### Volume per atom, effective hole mass and formation energy calculated for crystals of three elements

For 12 crystals of three elements, the volume per atom, effective hole mass and formation energy are given in the following table. The values were obtained from calculations with WC in SIESTA.

| crystal | volume per atom (Å³) | hole mass (mₑ) | formation energy (eV/atom) |
|---|---|---|---|
| MgTiO3 (C2/m) | 10.53 | 2.073 | -3.078 |
| Mg2ZrO4 (spinel) | 11.63 | 1.753 | -3.106 |
| MgZn3O4 (Pm) | 11.89 | 0.635 | -1.840 |
| Sc4In3N7 (R3m) | 11.91 | 0.426 | -1.318 |
| Zn3MoN4 (P2_1) | 12.36 | 0.745 | -0.299 |
| SiPb2O4 (I4/mmm) | 12.85 | 0.850 | -1.781 |
| WSnO5 (Pm) | 13.54 | 1.984 | -1.877 |
| TaTlF8 (Amm2) | 14.06 | 3.464 | -2.669 |
| Si3Se2O4 (C2) | 17.61 | 1.281 | -1.795 |
| Ga5AsP4 (I-4m2) | 20.99 | 0.180 | -0.379 |
| In5AsP4 (I-4m2) | 26.34 | 0.084 | -0.191 |
| InTl2I3 (Cmmm) | 35.45 | 0.340 | -0.795 |

The highest formation energy in the table is found for In5AsP4 (-0.191 eV/atom), and the lowest formation energy for Mg2ZrO4 (-3.106 eV/atom). A larger effective hole mass mostly goes with a lower formation energy in this table, but not in every case. Not all crystals follow the trend, as Zn3MoN4 and Sc4In3N7 show. The effective hole mass is larger for Zn3MoN4 (0.745 mₑ versus 0.426 mₑ), but the formation energy of Zn3MoN4, -0.299 eV/atom, is higher than that of Sc4In3N7, -1.318 eV/atom.